We report the band gap, electron affinity and ionisation energy of 7 films with (11-20) faces, calculated at the HSE03 level with VASP. The structures used here come from relaxations with PBE.

| crystal | crystal structure | film | band gap (eV) | electron affinity (eV) | ionisation energy (eV) |
|---|---|---|---|---|---|
| TiSiC2(11-20) | R3m | 6.4 Å | 1.3 | 3.18 | 4.516 |
| SiGe(11-20) | P3m1 | 7.9 Å, H-capped | 1.7 | 3.24 | 4.954 |
| TlBiSe2(11-20) | R-3m | 4.3 Å | 2.1 | 3.16 | 5.296 |
| MgSnN2(11-20) | P3m1 | 8.6 Å | 0.9 | 4.75 | 5.626 |
| Al2AsP(11-20) | R3m | 9.9 Å | 1.4 | 4.47 | 5.843 |
| BaCeO2F2(11-20) | R3m | 4.1 Å | 3.6 | 2.31 | 5.920 |
| BeSe(11-20) | wurtzite | 3.7 Å | 4.6 | 2.46 | 7.016 |

Among all entries, BeSe(11-20) has the largest band gap at 4.6 eV, while MgSnN2(11-20) has the smallest at 0.9 eV. The data show a tendency for band gap to be smaller where electron affinity is larger. An exception is SiGe(11-20), whose electron affinity of 3.24 eV exceeds that of TiSiC2(11-20) (3.18 eV), yet whose band gap (1.7 eV) is larger than that of TiSiC2(11-20) (1.3 eV).